Table of band gap and ionisation energy for films that contain magnesium

The table lists the band gap and ionisation energy of 8 films that contain magnesium, calculated with PBE in Quantum ESPRESSO.

\begin{tabular}{lrrrr}
\hline
crystal & crystal structure & film & band gap (eV) & ionisation energy (eV) \\
\hline
MgCdS2(11-20) & P3m1 & 8.2 Å & 2.450 & 6.343 \\
MgCdTe2(11-20) & R3m & 9.3 Å & 1.864 & 5.587 \\
MgZn4CdO6(010) & Cm & 10.0 Å & 1.358 & 6.348 \\
Mg7Zn2O9(110) & – & 14 Å, Zn at the surface & 1.252 & 5.665 \\
MgS(10-10) & P6\_3mc & 3.5 Å & 1.151 & 4.737 \\
MgAl2N2(11-20) & R-3m & 9.1 Å & 0.829 & 4.018 \\
MgSnAs2(11-20) & R3m & 8.7 Å & 0.566 & 5.079 \\
Li2MgGe2Sn(11-20) & R3m & 4.5 Å & 0.379 & 3.906 \\
\hline
\end{tabular}

The ionisation energy is highest for MgZn4CdO6(010), with 6.348 eV, and lowest for Li2MgGe2Sn(11-20), with 3.906 eV. Crystals with a higher ionisation energy tend to have a larger band gap as well, though not without exceptions. One departure from this is found for MgZn4CdO6(010) compared with MgCdS2(11-20). The ionisation energy is higher for MgZn4CdO6(010) (6.348 eV against 6.343 eV), but the band gap is smaller (1.358 eV against 2.450 eV). MgCdS2(11-20) and MgZn4CdO6(010) have nearly the same ionisation energy (6.343 eV and 6.348 eV) but clearly different values of the band gap (2.450 eV and 1.358 eV).